# Crystals that contain arsenic and their mean nearest-neighbour distance, bulk modulus and elastic constant C33

Below are 13 crystals that contain arsenic with their mean nearest-neighbour distance, bulk modulus and elastic constant C33. The values come from calculations with PBEsol, run in the unnamed code.

| crystal | mean nearest-neighbour distance (Å) | bulk modulus (GPa) | C33 (GPa) |
|---|---|---|---|
| Li4AsH (I4_1/a) | 1.9739 | 28.73 | 71.81 |
| In7Sb2As4P (R3m) | 2.6423 | 51.96 | 96.24 |
| ZnInAsSe (R3m) | 2.4857 | 57.62 | 105.71 |
| Ga5AsP4 (I-4) | 2.3635 | 81.68 | 129.43 |
| Ga4SbAs2P (R3m) | 2.4402 | 65.77 | 135.48 |
| Ga6Sb2AsP3 (P3m1) | 2.4178 | 67.10 | 140.65 |
| Al3InBAs5 (R3m) | 2.3646 | 72.90 | 159.42 |
| Ga7As3P4 (R3) | 2.3754 | 78.12 | 160.81 |
| Ga5AsP3N (R3m) | 2.2415 | 87.94 | 184.33 |
| Sr3LiAsO6 (R-3c) | 2.0661 | 108.53 | 195.18 |
| Zn2Ni2SbAs (P4mm) | 2.5354 | 127.94 | 214.48 |
| Li5MoAs2N (P4/mmm) | 2.2056 | 78.69 | 293.57 |
| B5SbAs3P (R3m) | 2.0468 | 135.41 | 332.66 |

The bulk modulus and the elastic constant C33 tend to rise together. A higher bulk modulus mostly goes with a higher elastic constant C33. Ga5AsP4 is an exception. Its bulk modulus is higher than that of Al3InBAs5 (81.68 GPa against 72.90 GPa). But its elastic constant C33 is lower: 129.43 GPa against 159.42 GPa. The elastic constant C33 is highest for B5SbAs3P (332.66 GPa) and lowest for Li4AsH (71.81 GPa). For Ga7As3P4, the bulk modulus is 78.12 GPa and the elastic constant C33 is 160.81 GPa. For Li5MoAs2N, they are 78.69 GPa and 293.57 GPa. So the bulk modulus matches closely, but the elastic constant C33 clearly differs.